Films that contain nickel: net spin moment per atom and mean nearest-neighbour distance

The table lists the net spin moment per atom and mean nearest-neighbour distance of 20 films that contain nickel, all calculated with PBE in VASP 6.6.1.

| crystal | crystal structure | film | net moment per atom (μB) | mean nearest-neighbour distance (Å) |
|---|---|---|---|---|
| Ni2Pt3(111) | – | 12 Å, Ni at the surface | 0.524 | 2.618 |
| Ni2AgAu2(001) | – | 7 Å, Ni at the surface | 0.187 | 2.557 |
| NbNi2Mo(001) | – | 11 Å, Nb at the surface | 0.015 | 2.554 |
| Ni3Pt2(100) | C2/m | 3.7 Å | 0.680 | 2.532 |
| CoNiCuSn(010) | P2_1/m | 6.4 Å | 0.407 | 2.521 |
| Co2Ni2PdPt(001) | – | 13 Å, Pd at the surface | 0.972 | 2.518 |
| Ni2WMo(001) | – | 11 Å, W at the surface | 0.169 | 2.517 |
| Fe2Ni2Pt(001) | – | 13 Å, Pt at the surface | 1.485 | 2.501 |
| FeNiPt(100) | Imm2 | 6.7 Å | 1.362 | 2.500 |
| Fe2Ni(001) | I4/mmm | 5.6 Å | 2.098 | 2.489 |
| Ni5Pd2(110) | – | 9 Å, Pd at the surface | 0.579 | 2.477 |
| MnFeNi2(110) | P4/mmm | 7.4 Å | 1.981 | 2.467 |
| Ni2Pd(101) | I4/mmm | 10.3 Å | 0.585 | 2.462 |
| Fe2NiRu(110) | P4/mmm | 4.2 Å | 1.883 | 2.449 |
| FeNi(11-20) | R-3m | 8.8 Å | 1.723 | 2.443 |
| Ni2Cu(11-20) | CdI2 type | 5.0 Å | 0.388 | 2.426 |
| FeNi2Pt(11-20) | P-6m2 | 3.9 Å | 1.214 | 2.415 |
| AlCo2Ni(100) | I4/mmm | 3.6 Å | 0.856 | 2.385 |
| NiMoSi(110) | half-Heusler | 4.0 Å | 0.000 | 2.353 |
| CoNiSi(110) | half-Heusler | 5.7 Å | 0.518 | 2.288 |

Looking at net spin moment per atom, the range runs from 0.000 μB for NiMoSi(110) up to 2.098 μB for Fe2Ni(001). There is no clear pattern between net spin moment per atom and mean nearest-neighbour distance across these crystals. The 7 crystals that contain iron have a mean net spin moment per atom of 1.678 μB. For the others it is 0.452 μB.